Crystals of space group P3m1 that contain nitrogen and their calculated volume per atom and density

In the table below are the volume per atom and density of 11 crystals of space group P3m1 that contain nitrogen. These values were not taken from elsewhere but calculated by us with PBEsol in VASP. The mean atomic mass depends only on the formula, so it is not an outcome of the calculations. The calculations do not establish that all of these crystals can be made, and some of them are purely hypothetical.

```
crystal    volume per atom (Å³)  mean atomic mass (u)  density (g/cm³)
TaCr2CN2                  8.968                 54.16           10.028
Ti2SiCN2                  9.014                 27.31            5.031
AlB3As2N2                10.936                 29.66            4.503
ScGa2N3                  12.318                 37.74            5.087
YSc2In3N6                12.387                 50.61            6.784
Al6SbN5                  12.836                 29.47            3.813
Y3Sc2InN6                12.958                 46.29            5.932
AlB3Sb2N2                13.096                 41.37            5.245
Y4AlGa3N8                14.379                 43.99            5.080
MgGeAsN                  17.895                 46.47            4.312
GaIn2SbN2                18.393                 74.86            6.758
```

There is a general tendency for the mean atomic mass to be higher where the density is higher, even if not every crystal follows it. The comparison between ScGa2N3 and MgGeAsN runs the other way. Although the density of ScGa2N3 is higher, at 5.087 g/cm³ against 4.312 g/cm³, its mean atomic mass is lower, at 37.74 u against 46.47 u. The lower density of MgGeAsN compared with ScGa2N3 comes despite its heavier atoms. The explanation lies in the volume per atom, which is 17.895 Å³ for MgGeAsN and 12.318 Å³ for ScGa2N3, and because density is mass over volume per atom, the extra room outweighs the extra mass.